# Table of minimum direct gaps for crystals of space group Cmmm

The following table contains calculated values: the minimum direct gaps of 10 crystals of space group Cmmm, obtained with HSE06 in VASP 6.6.1. The crystal structures had been relaxed with PBEsol before these calculations. Of the quantities listed, only the mean atomic mass is obtained from the formula rather than from the calculations.

| crystal | mean atomic mass (u) | minimum direct gap (eV) |
|---|---|---|
| ZrSiO4 | 30.6 | 3.092 |
| LiAg2Br3 | 77.1 | 4.224 |
| HfSiO4 | 45.1 | 3.561 |
| ZrSi3O8 | 25.3 | 4.788 |
| MgCdF4 | 35.5 | 6.636 |
| NbGaF8 | 31.5 | 5.467 |
| TaAlO4 | 45.3 | 3.411 |
| HfTiO4 | 48.4 | 3.872 |
| YTaO4 | 55.6 | 4.294 |
| KTaO3 | 53.6 | 4.226 |

Sorting the crystals by minimum direct gap gives no recognizable order in the mean atomic mass.